**Volume per atom, density and formation energy computed for crystals that contain phosphorus**

VASP was used to calculate volume per atom, density and formation energy at the r2SCAN+D4 level for 9 crystals that contain phosphorus, and the table reports the values obtained. The mean atomic mass is not a calculated result. It follows directly from the chemical formula.

```json
[
  {"crystal": "Al5SbAs5P (Cm)", "mean atomic mass (u)": 55.2, "volume per atom (Å³)": 23.32, "density (g/cm³)": 3.9, "formation energy (eV/atom)": -0.40},
  {"crystal": "InP2BrO4 (P4/mmm)", "mean atomic mass (u)": 40.1, "volume per atom (Å³)": 12.91, "density (g/cm³)": 5.2, "formation energy (eV/atom)": -1.10},
  {"crystal": "Ag3PO3 (R3c)", "mean atomic mass (u)": 57.5, "volume per atom (Å³)": 13.36, "density (g/cm³)": 7.1, "formation energy (eV/atom)": -1.01},
  {"crystal": "Al5GaAs5P (Cm)", "mean atomic mass (u)": 50.9, "volume per atom (Å³)": 22.20, "density (g/cm³)": 3.8, "formation energy (eV/atom)": -0.60},
  {"crystal": "Ag6AsPO6 (R3)", "mean atomic mass (u)": 60.7, "volume per atom (Å³)": 13.65, "density (g/cm³)": 7.4, "formation energy (eV/atom)": -0.85},
  {"crystal": "B6P (R-3m)", "mean atomic mass (u)": 13.7, "volume per atom (Å³)": 8.65, "density (g/cm³)": 2.6, "formation energy (eV/atom)": -0.33},
  {"crystal": "AlGa3As3P (Amm2)", "mean atomic mass (u)": 61.5, "volume per atom (Å³)": 21.89, "density (g/cm³)": 4.7, "formation energy (eV/atom)": -0.49},
  {"crystal": "AlGaPN (R3m)", "mean atomic mass (u)": 35.4, "volume per atom (Å³)": 14.97, "density (g/cm³)": 3.9, "formation energy (eV/atom)": -0.65},
  {"crystal": "AlB2AsP2 (I-4m2)", "mean atomic mass (u)": 30.9, "volume per atom (Å³)": 14.95, "density (g/cm³)": 3.4, "formation energy (eV/atom)": -0.26}
]
```

Density ranges from 2.6 g/cm³ for B6P to 7.4 g/cm³ for Ag6AsPO6. A higher density is mostly accompanied by a lower formation energy. The tendency does not hold for Ag6AsPO6 compared with InP2BrO4. Although the density of Ag6AsPO6 is higher (7.4 g/cm³ against 5.2 g/cm³), its formation energy, -0.85 eV/atom, is higher than the -1.10 eV/atom of InP2BrO4.